The table below lists the volume per atom, lattice parameter c and lattice parameter b of 6 crystals of space group Amm2 that contain sulfur. I calculated all values with PBE in SIESTA 5.4.2.

| crystal | volume per atom (Å³) | c (Å) | b (Å) |
|---|---|---|---|
| ZrHfS3O | 19.79 | 7.657 | 8.68 |
| Na5LiS6 | 22.27 | 7.637 | 13.18 |
| ZrTiS3O | 18.53 | 7.572 | 8.61 |
| Ta2SN | 14.21 | 6.106 | 9.29 |
| Ta2CS | 14.64 | 5.909 | 9.60 |
| Ta2SiS | 16.75 | 4.933 | 13.24 |

The largest lattice parameter c in the table belongs to ZrHfS3O, at 7.657 Å, and the smallest to Ta2SiS, at 4.933 Å. A larger volume per atom usually goes with a larger lattice parameter c here. Compare Ta2SiS with Ta2SN. Although Ta2SiS has the larger volume per atom, 16.75 Å³ against 14.21 Å³, its lattice parameter c of 4.933 Å is smaller than that of Ta2SN, 6.106 Å. If I take the 3 crystals that contain tantalum, their lattice parameters c average 5.649 Å. For the rest of the table the average is 7.622 Å. As a rule, PBE overestimates volumes slightly and therefore underestimates densities slightly.